Comparing longitudinal speed of sound and lattice parameter a across crystals with the rock-salt structure

The table below lists the longitudinal speed of sound and lattice parameter a of 21 crystals with the rock-salt structure, and every value in it was calculated with PET-OMat-S in UPET 0.3.1.

| crystal | longitudinal speed of sound (km/s) | a (Å) |
|---|---|---|
| PbO | 3.7 | 5.261 |
| HfP | 5.0 | 5.236 |
| TiN | 9.5 | 4.254 |
| SnC | 5.9 | 4.788 |
| ScSe | 4.9 | 5.482 |
| HfAs | 4.3 | 5.419 |
| MnS | 5.3 | 4.973 |
| KH | 4.4 | 5.702 |
| SnTe | 3.3 | 6.405 |
| SiSn | 3.7 | 5.660 |
| LuBi | 2.8 | 6.244 |
| SrO | 5.7 | 5.203 |
| MgS | 7.3 | 5.226 |
| AlP | 7.5 | 5.063 |
| TbO | 4.7 | 4.848 |
| LaO | 5.0 | 5.161 |
| InN | 5.8 | 4.714 |
| YN | 7.3 | 4.904 |
| SiC | 12.2 | 4.060 |
| TlBr | 2.0 | 6.772 |
| CaTe | 4.1 | 6.400 |

There is a clear inverse trend between the lattice parameter a and the longitudinal speed of sound. On the whole, the crystals with a larger lattice parameter a show a lower longitudinal speed of sound. An exception can be found in MgS and TbO. With 5.226 Å, MgS has a larger lattice parameter a than TbO with 4.848 Å, yet its longitudinal speed of sound (7.3 km/s) is higher than the longitudinal speed of sound of TbO (4.7 km/s). The mean lattice parameter a is 4.624 Å for the 3 crystals that contain nitrogen and 5.439 Å for the crystals that remain.